### Crystals of two elements and their band gap and refractive index

All entries are calculated values: the band gap and refractive index of 8 crystals of two elements, computed with PW91 using VASP.

```json
[
  {"crystal": "SiC", "structure": "zinc blende", "band gap (eV)": 1.4, "long-wavelength refractive index": 2.6},
  {"crystal": "GaN", "structure": "zinc blende", "band gap (eV)": 1.6, "long-wavelength refractive index": 2.5},
  {"crystal": "GaP", "structure": "zinc blende", "band gap (eV)": 1.6, "long-wavelength refractive index": 3.3},
  {"crystal": "GaN", "structure": "wurtzite", "band gap (eV)": 1.7, "long-wavelength refractive index": 2.4},
  {"crystal": "AlN", "structure": "zinc blende", "band gap (eV)": 3.3, "long-wavelength refractive index": 2.1},
  {"crystal": "AlN", "structure": "wurtzite", "band gap (eV)": 4.1, "long-wavelength refractive index": 2.1},
  {"crystal": "BN", "structure": "wurtzite", "band gap (eV)": 5.2, "long-wavelength refractive index": 2.1},
  {"crystal": "CaCl2", "structure": "Pnnm", "band gap (eV)": 5.4, "long-wavelength refractive index": 1.7}
]
```

The highest refractive index in the table belongs to GaP (3.3), the lowest refractive index to CaCl2 (1.7). Band gap and refractive index are negatively correlated in this set: crystals whose band gap is larger mostly have a lower refractive index. This does not apply to every pair. GaP has a larger band gap than SiC (1.6 eV and 1.4 eV) and nevertheless a higher refractive index (3.3 and 2.6).

Band gaps calculated with PW91 are usually smaller than measured ones.